For 12 point defects in crystals that contain carbon, the gap between filled and empty levels and defect formation energy were calculated with r2SCAN using VASP, and the values are given below.

```
crystal   crystal structure                                            defect  gap between filled and empty levels (eV)  defect formation energy (eV)
K2CaC2O6               R-3m                       C vacancy, cell of 32 atoms                                     1.027                           7.9
Si7SnC8                  Pm        Si vacancy (site 4 of 7), cell of 31 atoms                                     0.449                           7.1
Si5SnC6                P31m         C vacancy (site 2 of 3), cell of 35 atoms                                     0.000                           5.5
MgCO3                  R-3c                       O vacancy, cell of 39 atoms                                     3.831                           5.3
MnCO3                  R-3c                       C vacancy, cell of 39 atoms                                     0.000                           5.2
SiC                  P6_3mc         C vacancy (site 2 of 2), cell of 31 atoms                                     0.000                           4.7
Si6GeC5                P31m         C vacancy (site 1 of 2), cell of 35 atoms                                     0.000                           4.5
Si5PbC6                  Pm  Si-on-C antisite (site 3 of 6), cell of 24 atoms                                     0.358                           4.2
CsCuC2             P4_2/mmc                       C vacancy, cell of 31 atoms                                     1.500                           3.8
SrC2                   C2/c                       C vacancy, cell of 23 atoms                                     0.514                           2.9
K2PdC2                P-3m1                      Pd vacancy, cell of 29 atoms                                     1.688                           1.6
CO2                P4_12_12                 Li interstitial, cell of 25 atoms                                     0.026                           1.2
```

The defect formation energy ranges from 1.2 eV for the Li interstitial in CO2 to 7.9 eV for the C vacancy in K2CaC2O6. No consistent trend of the gap between filled and empty levels with the defect formation energy could be identified in the table. The defect formation energy is nearly the same for the O vacancy in MgCO3 (5.3 eV) and the C vacancy in MnCO3 (5.2 eV), but the gap between filled and empty levels differs clearly: 3.831 eV against 0.000 eV. The defect energies are calculated for neutral defects, with atoms exchanged with the pure elements.